The table lists 9 films that contain carbon with their density of states near the Fermi level and surface energy, calculated with PBEsol in Quantum ESPRESSO 7.5.

| crystal | crystal structure | film | DOS within 0.2 eV of the Fermi level (states/eV per atom) | surface energy (J/m²) |
|---|---|---|---|---|
| ZrHf4C5(110) | C2/m | 12.3 Å | 0.2 | 3.85 |
| ScTaC2(11-20) | R-3m | 6.3 Å | 0.2 | 3.31 |
| MoSiC2(10-10) | P6_3mc | 10.7 Å | 0.4 | 1.78 |
| Ta2NbC3(001) | Immm | 14.2 Å | 0.4 | 3.71 |
| Ti4CN3(110) | P4/mmm | 10.6 Å | 0.4 | 1.60 |
| CaCO(100) | I4mm | 9.0 Å | 0.5 | 0.57 |
| TaNbCS(010) | Imm2 | 6.3 Å | 0.6 | 2.53 |
| Ta2Nb2C3(11-20) | R3m | 4.7 Å | 0.6 | 3.50 |
| HfNbCN(11-20) | P3m1 | 7.7 Å | 0.6 | 3.41 |

ZrHf4C5(110) has the highest surface energy in the table, 3.85 J/m², and CaCO(100) the lowest, 0.57 J/m². In this table, the density of states near the Fermi level and the surface energy show no clear relation. A mean surface energy of 3.29 J/m² holds for the 4 crystals that contain niobium, against 2.22 J/m² for the rest.